In this example, SIESTA and LDA were used to calculate the electron affinity and band gap for 7 films with (010) faces that contain oxygen, and the results are collected in the table below. The structures used here were relaxed beforehand with a different method, r2SCAN.

```
crystal         crystal structure    film  electron affinity (eV)  band gap (eV)
Au2O3(010)                   Fdd2  12.8 Å                     6.7          0.204
ZnCdO2(010)                    Cm   6.8 Å                     5.2          0.981
Ag2SO4(010)                  Fddd  11.3 Å                     5.1          1.221
Nb2O5(010)                   Pmmn   6.4 Å                     4.2          1.767
HfGeN2O(010)                   Cc  12.3 Å                     2.9          1.960
Zn2SiO4(010)                 Pbam  14.0 Å                     3.5          2.248
MgSc2GeO6(010)             P2_1/c  10.6 Å                     3.5          3.041
```

Among these crystals, MgSc2GeO6(010) has the largest band gap (3.041 eV). The smallest value, 0.204 eV, is found for Au2O3(010). Next, compare electron affinity and band gap. In this table, a larger electron affinity usually goes along with a smaller band gap. Looking closely, MgSc2GeO6(010) and HfGeN2O(010) do not fit the pattern. The electron affinity is 3.5 eV for MgSc2GeO6(010) and 2.9 eV for HfGeN2O(010), while the band gap is 3.041 eV for MgSc2GeO6(010) and 1.960 eV for HfGeN2O(010), so the band gap of MgSc2GeO6(010) is larger.